**A table of films with (110) faces that contain cobalt with maximum atomic spin moment and work function**

Here are 19 films with (110) faces that contain cobalt. We calculated their maximum atomic spin moment and work function with r2SCAN, using the unnamed code. The geometries here were relaxed with PBEsol first. These calculations used them as they were.

```
crystal             crystal structure                    film  max. spin moment of an atom (μB)  work function (eV)
La2Co3(110)                      Cmce                   4.3 Å                              1.77               2.200
CoCu2(110)                       C2/m                   9.4 Å                              2.04               4.191
CoNiCu(110)                      I4mm                   8.7 Å                              2.07               4.641
CoPd(110)                        Pmmm                   4.2 Å                              2.19               4.989
CoNiPd2(110)                     Pmm2                  10.6 Å                              2.23               4.907
CoCuPt2(110)                     Pmmm                   8.6 Å                              2.24               5.121
Fe2CoNiB2(110)                   Fmm2                   3.6 Å                              2.75               4.367
FeCoB(110)                       Fmmm                   7.1 Å                              2.84               4.257
FeCo(110)                   CsCl type                   7.9 Å                              3.10               4.949
FeCo2Pt(110)                     Pmmm                   6.3 Å                              3.12               5.071
Fe2CoNi2(110)                  I4/mmm                   7.0 Å                              3.12               4.592
FeCo2Ni3(110)                    P4mm                   5.2 Å                              3.13               4.649
Fe5Co4Ni(110)                  P4/mmm                   5.9 Å                              3.16               4.971
MnCo2Si(110)                        –  8 Å, Co at the surface                              3.59               4.626
MnCo2Ni2CuPt2(110)                  –  8 Å, Cu at the surface                              3.60               4.915
MnFe2Co(110)                     P4mm                   3.9 Å                              3.69               4.467
MnCoNiSi(110)                       –  8 Å, Ni at the surface                              3.77               4.772
MnCoRhSi(110)                       –  8 Å, Rh at the surface                              3.82               4.557
MnCoNiPt(110)                       –  8 Å, Mn at the surface                              3.89               4.760
```

The maximum atomic spin moment runs from 1.77 μB for La2Co3(110) up to 3.89 μB for MnCoNiPt(110). Compare the maximum atomic spin moment with the work function. There's no clear pattern in this table. Split the table. The 6 crystals that contain manganese have a mean maximum atomic spin moment of 3.73 μB. The others have 2.60 μB.